Results for elemental crystals: elastic constant C12, elastic constant C33 and elastic constant C44

This table gives calculated values of the elastic constant C12, elastic constant C33 and elastic constant C44 for 10 elemental crystals. All values come from PBE calculations run in CP2K.

| crystal | C12 (GPa) | C33 (GPa) | C44 (GPa) |
|---|---|---|---|
| Bi (R-3m) | 22.9 | 29.9 | 11 |
| Sb (R-3m) | 23.0 | 33.4 | 27 |
| Ga (I4/mmm) | 43.4 | 48.2 | 8 |
| Y (hcp) | 26.0 | 80.1 | 25 |
| Sc (hcp) | 39.7 | 99.6 | 28 |
| Hf (hcp) | 70.8 | 198.0 | 57 |
| Cu (P6_3/mmc) | 129.0 | 244.1 | 40 |
| Ir (hcp) | 208.6 | 623.4 | 102 |
| Os (hcp) | 233.0 | 854.4 | 266 |
| C (P6_3/mmc) | 90.2 | 1292.2 | 465 |

On the whole, the elastic constant C33 rises with the elastic constant C44: where the elastic constant C44 is higher, the elastic constant C33 is mostly higher too. One exception is Bi, whose elastic constant C44 of 11 GPa is higher than the 8 GPa of Ga, whilst its elastic constant C33, 29.9 GPa, is lower than 48.2 GPa. Of all crystals in the table, C has the highest elastic constant C44 (465 GPa), and Ga has the lowest elastic constant C44 (8 GPa).